### Effective hole mass, minimum direct gap and effective electron mass for crystals that contain boron

The following values are calculated, not measured: effective hole mass, minimum direct gap and effective electron mass for 18 crystals that contain boron, obtained with PBE in SIESTA. For clarity, the mean atomic mass is derived from the formula and is not a calculated result.

| crystal | hole mass (mₑ) | minimum direct gap (eV) | mean atomic mass (u) | electron mass (mₑ) |
|---|---|---|---|---|
| GaInBP3 (Cm) | 0.356 | 0.32 | 48.05 | 0.4 |
| GaIn2BN4 (Cm) | 0.165 | 0.33 | 45.78 | 0.1 |
| Al2In3BN6 (Cm) | 0.331 | 0.95 | 41.11 | 0.2 |
| YGaBN3 (P3m1) | 0.599 | 1.32 | 35.24 | 0.2 |
| BaLiB3S6 (Cc) | 1.790 | 2.93 | 33.55 | 1.5 |
| LaAl2BO6 (R32) | 1.652 | 2.99 | 29.97 | 0.4 |
| InB2N3 (Cm) | 1.166 | 2.61 | 29.74 | 0.6 |
| Al2InBN4 (Pm) | 0.652 | 2.11 | 29.45 | 0.3 |
| YGa2B3N6 (P3m1) | 0.588 | 1.24 | 28.74 | 2.0 |
| ScGa2B3N6 (P3m1) | 0.634 | 2.48 | 25.07 | 1.5 |
| MgZrB2O6 (R-3) | 2.198 | 4.23 | 23.31 | 2.6 |
| ScBN2 (R3m) | 2.795 | 2.62 | 20.95 | 1.3 |
| ScB3N4 (Cm) | 1.725 | 1.06 | 16.68 | 1.1 |
| LiSiBO4 (I-4) | 2.342 | 6.92 | 15.69 | 0.6 |
| ScB5N6 (P3m1) | 0.796 | 1.88 | 15.25 | 2.0 |
| B4PN3 (Cm) | 0.359 | 2.02 | 14.53 | 0.4 |
| NaLiB2O4 (I-4) | 3.402 | 6.79 | 14.44 | 0.6 |
| BN (wurtzite) | 0.697 | 8.30 | 12.41 | 0.4 |

As a rule, though not without exceptions, a larger minimum direct gap goes together with a larger effective hole mass in this table. An exception is ScGa2B3N6: its minimum direct gap (2.48 eV) is larger than that of ScB3N4 (1.06 eV), yet its effective hole mass (0.634 mₑ) is smaller than that of ScB3N4 (1.725 mₑ). For InB2N3 the minimum direct gap is 2.61 eV, and for ScBN2 it is 2.62 eV, so the two are close. Their effective hole masses, however, are 1.166 mₑ and 2.795 mₑ. Calculations of this kind do not establish whether all of these crystals can actually be made, and some of them exist only on paper.